Calculated effective hole mass and elastic constant C33 for crystals of space group R3m that contain arsenic

Below you will find 9 crystals of space group R3m that contain arsenic. Their effective hole mass and elastic constant C33 were calculated with PBEsol, and VASP was the program used.

```
crystal      hole mass (mₑ)  C33 (GPa)
NaAsSe2                 0.7       76.6
Sn2AsP                  0.4       14.2
Al3B2As3P2              0.3      223.9
ZnAlAsS                 0.3      140.3
Al3Ga2As3P2             0.2      152.6
Al3In2As3P2             0.2      134.5
Al3GaSbAs3              0.2      130.6
Al2In3As3P2             0.1      125.7
Al3In2SbAs4             0.1      117.1
```

A first guess might be that elastic constant C33 and effective hole mass go together, but in this table they show no clear relation. Looking down the column, Al3B2As3P2 has the highest elastic constant C33 in the table (223.9 GPa), while Sn2AsP has the lowest (14.2 GPa).